**Summary of Poisson's ratio, elastic constant C13 and density for crystals of space group P4/nmm**

The table lists the Poisson's ratio, elastic constant C13 and density of 8 crystals of space group P4/nmm, calculated with PBE in the unnamed code.

| crystal | Poisson's ratio | C13 (GPa) | density (g/cm³) |
|---|---|---|---|
| BaClF | 0.308 | 32.3 | 4.43 |
| SrClF | 0.292 | 36.4 | 3.85 |
| CaClF | 0.292 | 38.9 | 2.95 |
| LaHS | 0.270 | 52.0 | 5.23 |
| LuHS | 0.230 | 55.4 | 7.96 |
| HfTiN2 | 0.238 | 104.5 | 9.75 |
| ZrNiP2 | 0.279 | 109.5 | 6.02 |
| InAlN2 | 0.271 | 120.3 | 6.42 |

The Poisson's ratio is highest for BaClF, with 0.308, and lowest for LuHS, with 0.230. On the whole, the density is lower where the Poisson's ratio is higher, although the tendency is not strict. The tendency does not hold for BaClF compared with CaClF. With Poisson's ratio values of 0.308 and 0.292, their densities are 4.43 g/cm³ and 2.95 g/cm³, so the density of BaClF is higher. The 3 crystals that contain chlorine have a mean Poisson's ratio of 0.297, the others one of 0.258.